In the table below are the electron affinity and minimum direct gap of 11 films with (001) faces. These values were not taken from elsewhere but calculated by us with PBEsol in GPAW 26.7.0.

<table>
<tr><th>crystal</th><th>crystal structure</th><th>film</th><th>electron affinity (eV)</th><th>minimum direct gap (eV)</th></tr>
<tr><td>PbF2(001)</td><td>Pnma</td><td>15.3 Å</td><td>2.053</td><td>4.509</td></tr>
<tr><td>CsBr(001)</td><td>rock salt</td><td>10.8 Å</td><td>1.388</td><td>4.291</td></tr>
<tr><td>Rb2CaH3F(001)</td><td>–</td><td>15 Å, F at the surface</td><td>0.699</td><td>3.349</td></tr>
<tr><td>Zn3Cd2F10(001)</td><td>–</td><td>8 Å, Cd at the surface</td><td>3.739</td><td>2.863</td></tr>
<tr><td>TiO2(001)</td><td>–</td><td>9 Å, O at the surface</td><td>4.000</td><td>2.843</td></tr>
<tr><td>InI(001)</td><td>Cmcm</td><td>7.0 Å</td><td>3.544</td><td>1.744</td></tr>
<tr><td>Hf3Se2O4(001)</td><td>–</td><td>8 Å, Se at the surface</td><td>4.904</td><td>1.188</td></tr>
<tr><td>Ge(001)</td><td>diamond</td><td>10.0 Å, H-capped</td><td>3.620</td><td>1.089</td></tr>
<tr><td>SiGe(001)</td><td>C2/c</td><td>13.9 Å, H-capped</td><td>3.820</td><td>0.888</td></tr>
<tr><td>PtI2(001)</td><td>P2_1/c</td><td>13.4 Å</td><td>5.196</td><td>0.702</td></tr>
<tr><td>Si3Ge(001)</td><td>P2/m</td><td>13.4 Å, H-capped</td><td>3.815</td><td>0.561</td></tr>
</table>

On the whole, crystals with a larger minimum direct gap tend to have a smaller electron affinity, although the trend is not without exceptions. This tendency does not hold everywhere. TiO2(001) has a larger minimum direct gap than Ge(001) (2.843 eV against 1.089 eV), yet its electron affinity of 4.000 eV is larger than the 3.620 eV of Ge(001). Likewise, Hf3Se2O4(001) does not follow the pattern when set beside Si3Ge(001). Its minimum direct gap is larger (1.188 eV compared with 0.561 eV), while its electron affinity is larger (4.904 eV compared with 3.815 eV).